## Effective electron mass and formation energy of crystals that contain zinc

Below are effective electron mass and formation energy of 9 crystals that contain zinc. They come from r2SCAN calculations run in VASP 6.6.1.

```
crystal        structure  electron mass (mₑ)  formation energy (eV/atom)
Zn3HgSe4              Cm               0.091                       -0.67
ZnCdO2              P3m1               0.095                       -1.37
Mg2ZnCd2HgTe6         P1               0.122                       -0.66
ZnCd5S6               Cm               0.158                       -0.82
Mg3Zn2O5            R-3m               0.324                       -2.45
Cs2ZnPbBr6        P4/mmm               0.356                       -1.53
Hf4ZnCdO10          Amm2               0.503                       -3.24
Mg3ZnTeSe3          Imma               0.645                       -1.07
Sr2ZnWO6           Fm-3m               1.678                       -2.72
```

Of all entries, Sr2ZnWO6 has the largest effective electron mass (1.678 mₑ). Zn3HgSe4 has the smallest (0.091 mₑ). Sorting by the effective electron mass roughly sorts the crystals by the formation energy in reverse. One exception involves Mg3ZnTeSe3 and Mg3Zn2O5. Of the two, Mg3ZnTeSe3 has the larger effective electron mass, 0.645 mₑ to 0.324 mₑ. Its formation energy, at -1.07 eV/atom, is higher than the -2.45 eV/atom of Mg3Zn2O5. ZnCd5S6 and ZnCdO2 form one more exception. ZnCd5S6 has the larger effective electron mass of the two, 0.158 mₑ against 0.095 mₑ. Its formation energy is higher all the same, -0.82 eV/atom against -1.37 eV/atom.